# Table of effective electron mass and mean nearest-neighbour distance for crystals that contain potassium

PBEsol calculations in GPAW supply the effective electron mass and mean nearest-neighbour distance for the 17 crystals that contain potassium of this table.

| crystal | electron mass (mₑ) | mean nearest-neighbour distance (Å) |
|---|---|---|
| CsKAl2F8 (P-4m2) | 0.564 | 1.897 |
| Cs2KInI6 (Fm-3m) | 0.315 | 3.222 |
| K3Na5S4 (P-43m) | 0.310 | 2.929 |
| KAl2TlCl8 (Cmmm) | 0.614 | 2.505 |
| K4ZnP2 (C222_1) | 0.247 | 2.831 |
| K2AuCl3 (P-3m1) | 0.544 | 2.924 |
| K3Mg2CdF9 (P-3m1) | 0.582 | 2.183 |
| KNa3Te2O6 (P-3) | 1.510 | 2.090 |
| K3SiF7 (P4/mbm) | 0.544 | 2.069 |
| KTaS3 (R3c) | 0.798 | 2.469 |
| KNa2Cl3 (Immm) | 0.411 | 2.814 |
| K2SiF6 (Fm-3m) | 0.564 | 1.971 |
| K2PtS2 (Immm) | 0.618 | 2.704 |
| K9Te3HF2 (P-3m1) | 0.392 | 2.825 |
| K2GeAs2 (Ibam) | 1.079 | 2.821 |
| KNaLi2Te2 (Pccm) | 0.231 | 2.977 |
| KBeSb (P6_3/mmc) | 0.468 | 2.808 |

In most cases, a crystal with a larger mean nearest-neighbour distance has a smaller effective electron mass. One exception is K2GeAs2. It has a larger mean nearest-neighbour distance than K3SiF7, 2.821 Å against 2.069 Å, but a larger effective electron mass, 1.079 mₑ against 0.544 mₑ. The tendency also fails for KTaS3 compared with CsKAl2F8. Although KTaS3 has a larger mean nearest-neighbour distance, 2.469 Å against 1.897 Å, its effective electron mass is larger: 0.798 mₑ against 0.564 mₑ.